The table lists the gap between filled and empty levels, substitution energy, change in volume per atom and maximum atomic spin moment of 7 selenium-doped crystals, calculated with PBEsol in the unnamed code.

| crystal | crystal structure | defect | gap between filled and empty levels (eV) | substitution energy (eV) | change in volume (%) | max. spin moment of an atom (μB) |
|---|---|---|---|---|---|---|
| ZnAl2O4 | spinel | Se-doped, cell of 56 atoms | 0.000 | 9.6 | 2.01 | 0.3 |
| CN | Pnnm | Se-doped, cell of 64 atoms | 0.687 | 8.9 | 3.40 | 0.3 |
| MgCN2 | R-3m | Se-doped, cell of 64 atoms | 0.000 | 5.2 | 3.09 | 0.2 |
| CuPN2 | I-42d | Se-doped, cell of 40 atoms | 0.000 | 4.1 | 4.60 | 0.2 |
| Y2C3N6 | C2/m | Se-doped, cell of 33 atoms | 0.546 | 3.9 | 4.91 | 0.1 |
| Sr2CrClO4 | Pbcm | Se-doped, cell of 32 atoms | 0.000 | 2.3 | -0.15 | 0.6 |
| Cs2PtIBr3 | Amm2 | Se-doped, cell of 28 atoms | 0.090 | 1.6 | -0.41 | 0.3 |

- Of all entries, Se-doped Y2C3N6 has the largest change in volume per atom and Se-doped Cs2PtIBr3 the smallest: 4.91 % and -0.41 %.
- Crystals with a larger maximum atomic spin moment mostly have a smaller change in volume per atom.
- This does not hold for Se-doped CN and Se-doped MgCN2. The maximum atomic spin moment of Se-doped CN, 0.3 μB, exceeds the 0.2 μB of Se-doped MgCN2, but the change in volume per atom of Se-doped CN is larger: 3.40 % against 3.09 %.
- Of the crystals, 4 contain nitrogen. Their mean change in volume per atom is 4.00 %, against 0.48 % for the others.

Each defect is neutral, and any atom added or removed is exchanged with its pure element.